A look at formation energy, maximum zone-centre phonon frequency without LO shift, density and minimum optical phonon frequency in crystals of space group I-4m2 that contain oxygen

Here are 9 crystals of space group I-4m2 that contain oxygen, with their formation energy, maximum zone-centre phonon frequency without LO shift, density and minimum optical phonon frequency as calculated with SevenNet-l3i5 using SevenNet.

| crystal | formation energy (eV/atom) | max. phonon at Γ, no LO shift (cm⁻¹) | density (g/cm³) | min. optical phonon at Γ (cm⁻¹) |
|---|---|---|---|---|
| YTaSi2O8 | -2.939 | 1036.13 | 5.549 | 118.8 |
| LaTaSi2O8 | -2.839 | 1020.67 | 5.795 | 93.5 |
| ScTaSi2O8 | -2.935 | 1007.86 | 5.328 | 137.3 |
| NbAlSiGeO8 | -2.280 | 959.96 | 4.593 | -94.0 |
| Sc3Ti2N3O4 | -2.200 | 832.16 | 4.075 | -246.9 |
| LaNb2InO7 | -2.538 | 805.04 | 4.991 | -52.2 |
| HfGeO4 | -2.477 | 698.73 | 6.896 | 126.3 |
| Li2YInO4 | -2.293 | 492.99 | 4.805 | -57.9 |
| ScAgSO | -1.410 | 421.80 | 5.145 | -298.1 |

ScTaSi2O8 tops the list for minimum optical phonon frequency with 137.3 cm⁻¹, while ScAgSO comes last with -298.1 cm⁻¹. By and large, the higher the minimum optical phonon frequency, the lower the formation energy. The tendency has exceptions, among them HfGeO4 and LaTaSi2O8. Although the minimum optical phonon frequency of HfGeO4 is higher, at 126.3 cm⁻¹ against 93.5 cm⁻¹, its formation energy is higher: -2.477 eV/atom against -2.839 eV/atom.

Reading the table requires one convention: a negative phonon frequency represents an imaginary frequency. Such a frequency means this form of the structure is not stable.